## Minimum optical phonon frequency, shear modulus, Debye temperature and bulk modulus of crystals of four elements

Here are the minimum optical phonon frequency, shear modulus, Debye temperature and bulk modulus I got for 13 crystals of four elements. All values were calculated in MACE with MACE-MPA-0.

```
crystal              min. optical phonon at Γ (cm⁻¹)  shear modulus (GPa)  elastic Debye temperature (K)  bulk modulus (GPa)
ScCdSbS (R3m)                                     31                    8                            147                  33
Li2NbVO6 (Amm2)                                   84                   17                            331                  61
Ca3Ti2SnO9 (Amm2)                                117                   33                            414                  96
TiCu2AgMo (I4mm)                                  79                   39                            291                 133
Cd4SiGeO8 (P2/m)                                  79                   54                            411                 154
TiCo2PtSi4 (Pm)                                   95                   52                            375                 154
BaSrHf2O6 (Fm-3m)                               -118                   99                            483                 162
Mn2Fe3Ni3Pt4 (Amm2)                               74                   85                            360                 172
NiPt5SiGe2 (Pm)                                   41                   33                            205                 176
YNbGe2O8 (I-4)                                   143                   70                            525                 184
Si2SnPbO8 (Pm)                                    98                   98                            582                 191
Al4GaCuO8 (F-43m)                                148                   89                            693                 195
TiIr3Ru3Mo (P4mm)                                100                  160                            449                 299
```

There was a general tendency for a higher minimum optical phonon frequency to go with a higher Debye temperature. One exception was Li2NbVO6: its minimum optical phonon frequency was higher than that of BaSrHf2O6 (84 cm⁻¹ against -118 cm⁻¹), yet its Debye temperature was lower (331 K against 483 K). The lowest minimum optical phonon frequency belonged to BaSrHf2O6 (-118 cm⁻¹) and the highest minimum optical phonon frequency to Al4GaCuO8 (148 cm⁻¹). In the phonon table, a negative frequency stood for an imaginary one, which meant the structure was not stable in this form. Some of these crystals exist only on paper, and calculations like these did not tell whether all of them can be made.